Table of volume per atom and density for crystals of two elements

Calculated values only: volume per atom and density of 16 crystals of two elements, obtained with VASP at the PBE level. Mean atomic masses come from the formulas, not from the calculations.

\begin{tabular}{lrrrr}
\hline
crystal & structure & volume per atom (Å³) & density (g/cm³) & mean atomic mass (u) \\
\hline
ScH3 & P6\_3/mmc & 7.48 & 2.7 & 12.00 \\
Na2S3 & R-3m & 23.95 & 2.0 & 28.43 \\
BeAs & zinc blende & 17.38 & 4.0 & 41.97 \\
Ti3Al & Fm-3m & 16.70 & 4.2 & 42.65 \\
PdCl4 & I4/mmm & 27.94 & 3.0 & 49.64 \\
ZrV3 & P6\_3/mmc & 17.23 & 5.9 & 61.01 \\
NbCl & Pmma & 22.49 & 4.7 & 64.18 \\
Zr3S2 & P-3m1 & 19.00 & 5.9 & 67.56 \\
PbP3 & Cu3Au type & 19.75 & 6.3 & 75.03 \\
PdGe4 & P-3m1 & 18.17 & 7.3 & 79.39 \\
Be3Bi2 & P6/mmm & 23.26 & 6.4 & 89.00 \\
GaIn & Cmmm & 23.67 & 6.5 & 92.27 \\
CuSn2 & I4/mmm & 22.19 & 7.5 & 100.32 \\
Bi2Se3 & R-3c & 32.10 & 6.8 & 130.97 \\
IrRu2 & CdI2 type & 14.07 & 15.5 & 131.45 \\
BaTe & rock salt & 44.53 & 4.9 & 132.47 \\
\hline
\end{tabular}

The density ranges from 2.0 g/cm³ for Na2S3 to 15.5 g/cm³ for IrRu2. The mean atomic mass mostly follows the density: the higher the one, the higher the other, with some exceptions.

PdGe4 and BaTe go against this: PdGe4 has the higher density (7.3 g/cm³ against 4.9 g/cm³), yet its mean atomic mass is lower, 79.39 u against 132.47 u. Why BaTe is less dense than PdGe4 despite heavier atoms: more room per atom. Each atom takes 44.53 Å³ in BaTe and 18.17 Å³ in PdGe4. With density equal to mean atomic mass over volume per atom, this is the reason.